## Crystals of space group Cmmm: volume per atom, lattice parameter c, density and band gap

The table lists the volume per atom, lattice parameter c, density and band gap of 7 crystals of space group Cmmm, all calculated with rVV10 in VASP 6.6.1.

| crystal | volume per atom (Å³) | c (Å) | density (g/cm³) | band gap (eV) |
|---|---|---|---|---|
| Si3GeO8 | 8.6 | 5.5426 | 4.61 | 3.2 |
| Si3SnO8 | 9.2 | 5.7499 | 4.97 | 2.8 |
| TiSi3O8 | 8.8 | 5.5882 | 4.10 | 1.7 |
| Y2PF3 | 24.2 | 4.1913 | 3.04 | 0.8 |
| WMo | 16.3 | 4.5249 | 14.25 | 0.0 |
| TiMo | 16.2 | 4.3393 | 7.35 | 0.0 |
| TaMo | 17.3 | 4.5182 | 13.29 | 0.0 |

Averaged over the 3 crystals that contain oxygen, the band gap comes to 2.6 eV, compared with 0.2 eV for the rest. Crystals with a larger volume per atom tend to have a smaller band gap. One exception involves Y2PF3 and WMo. Although Y2PF3 has the larger volume per atom, with 24.2 Å³ against 16.3 Å³, its band gap of 0.8 eV is larger than that of WMo, 0.0 eV.